The following values of the elastic constant C11, maximum zone-centre phonon frequency without LO shift, elastic constant C33 and density refer to 9 crystals of space group P4/mmm that contain oxygen and were obtained from PET-OMAD-S calculations performed with UPET.

| crystal | C11 (GPa) | max. phonon at Γ, no LO shift (cm⁻¹) | C33 (GPa) | density (g/cm³) |
|---|---|---|---|---|
| Re3MoO12 | 621.39 | 944.11 | 626.8 | 6.6 |
| CrMoO6 | 526.85 | 818.34 | 541.3 | 4.0 |
| Sr2ScTaO6 | 345.05 | 785.66 | 296.2 | 6.3 |
| Sr2ScVO6 | 303.77 | 788.20 | 319.1 | 5.0 |
| Ba2TaInO6 | 298.74 | 739.90 | 223.6 | 7.7 |
| Sr2ScAsO6 | 290.07 | 752.86 | 288.9 | 5.3 |
| SrCuO2 | 258.57 | 506.64 | 168.9 | 5.9 |
| SrAuO2 | 258.19 | 534.96 | 112.5 | 8.9 |
| LuBi2ClO4 | 174.70 | 499.52 | 103.2 | 8.8 |

At the upper end of the elastic constant C11 values stands Re3MoO12, with 621.39 GPa. At the lower end stands LuBi2ClO4, with 174.70 GPa. The elastic constant C11 and the elastic constant C33 tend to increase together: where the elastic constant C11 is higher, the elastic constant C33 is mostly higher too. One departure from this pattern concerns Sr2ScTaO6 and Sr2ScVO6. The elastic constant C11 of Sr2ScTaO6 is higher (345.05 GPa against 303.77 GPa), while its elastic constant C33 is lower (296.2 GPa against 319.1 GPa).